Here we look at 13 crystals that contain indium. For each of them the table gives the elastic constant C11 and transverse speed of sound, calculated with SevenNet-l3i5 in SevenNet.

| crystal | C11 (GPa) | transverse speed of sound (km/s) |
|---|---|---|
| Y2Sc3InN6 (P3m1) | 327 | 4.4 |
| AlInO3 (R32) | 333 | 3.8 |
| GaInN2 (P3m1) | 228 | 3.2 |
| AlInFe2Co4 (P4/nmm) | 316 | 2.7 |
| InFe3C (Pm-3m) | 342 | 2.5 |
| AlInSbP (P3m1) | 79 | 2.4 |
| AlInAs2 (P-4m2) | 96 | 2.4 |
| AlGa2In2As5 (R3m) | 93 | 2.3 |
| In6SbAs2P3 (P-4m2) | 81 | 2.2 |
| AlGaIn2Se6 (P-6m2) | 77 | 1.7 |
| In2SbP (R-3m) | 83 | 1.7 |
| La3InO (Pm-3m) | 89 | 1.6 |
| In5CuSe8 (F-43m) | 60 | 1.5 |

Among the crystals in the table, InFe3C has the highest elastic constant C11 (342 GPa), and In5CuSe8 has the lowest elastic constant C11 (60 GPa). If we compare the transverse speed of sound with the elastic constant C11, we see a general tendency for a higher transverse speed of sound to come with a higher elastic constant C11. The tendency is not without exceptions. Compare AlInSbP with La3InO: the transverse speed of sound of AlInSbP, 2.4 km/s, is higher than the 1.6 km/s of La3InO, and yet the elastic constant C11 of AlInSbP, 79 GPa, is lower than that of La3InO, 89 GPa. The tendency does not hold for Y2Sc3InN6 and InFe3C either. Of the two, Y2Sc3InN6 has the higher transverse speed of sound, 4.4 km/s against 2.5 km/s for InFe3C, while its elastic constant C11, 327 GPa, is lower than the 342 GPa found for InFe3C. The mean elastic constant C11 is 81 GPa for the 3 crystals that contain antimony, and 196 GPa for those that do not.